I used GPAW 26.7.0 with r2SCAN to calculate the defect formation energy and maximum gap near the Fermi level of 15 magnesium vacancies, and the table lists the results.

| crystal | crystal structure | defect | defect formation energy (eV) | max. gap near the Fermi level (eV) |
|---|---|---|---|---|
| CaMg3H8 | Immm | Mg vacancy (site 2 of 2), cell of 23 atoms | 3.4 | 2.314 |
| MgAl2S4 | spinel | Mg vacancy, cell of 27 atoms | 5.7 | 2.135 |
| Mg3CdF8 | P2/m | Mg vacancy (site 2 of 2), cell of 23 atoms | 14.0 | 5.207 |
| MgO | rock salt | Mg vacancy, cell of 31 atoms | 9.3 | 5.811 |
| MgRh2O4 | spinel | Mg vacancy, cell of 27 atoms | 5.7 | 1.139 |
| Mg5ZnO6 | Cmmm | Mg vacancy (site 3 of 3), cell of 23 atoms | 8.3 | 4.113 |
| Mg6SbAs3 | Cm | Mg vacancy (site 6 of 6), cell of 29 atoms | 2.4 | 1.265 |
| MgCuP | Pnma | Mg vacancy, cell of 23 atoms | 1.7 | 0.420 |
| MgCdS2 | P3m1 | Mg vacancy, cell of 35 atoms | 6.5 | 2.363 |
| MgSiO3 | R3c | Mg vacancy, cell of 39 atoms | 8.9 | 6.065 |
| Mg2SiGeO6 | Cm | Mg vacancy (6-fold site), cell of 29 atoms | 5.7 | 1.188 |
| Mg4ZnCdO6 | P2/m | Mg vacancy (site 2 of 2), cell of 23 atoms | 8.0 | 2.715 |
| MgAlInO4 | Imma | Mg vacancy, cell of 27 atoms | 9.0 | 2.272 |
| Mg4CdS5 | R3m | Mg vacancy (site 2 of 4), cell of 29 atoms | 6.7 | 2.859 |
| MgHgTeSe | R3m | Mg vacancy, cell of 27 atoms | 3.9 | 1.022 |

The maximum gap near the Fermi level ranges from 0.420 eV for the Mg vacancy in MgCuP to 6.065 eV for the Mg vacancy in MgSiO3. Crystals with a larger maximum gap near the Fermi level mostly have a higher defect formation energy as well. The Mg vacancy in Mg4CdS5 does not fit this tendency: its maximum gap near the Fermi level is larger than that of the Mg vacancy in MgAlInO4 (2.859 eV against 2.272 eV), yet its defect formation energy is lower (6.7 eV against 9.0 eV). Although the maximum gap near the Fermi level is almost equal for the Mg vacancy in CaMg3H8 (2.314 eV) and the Mg vacancy in MgAlInO4 (2.272 eV), the defect formation energy is 3.4 eV for the Mg vacancy in CaMg3H8 and 9.0 eV for the Mg vacancy in MgAlInO4.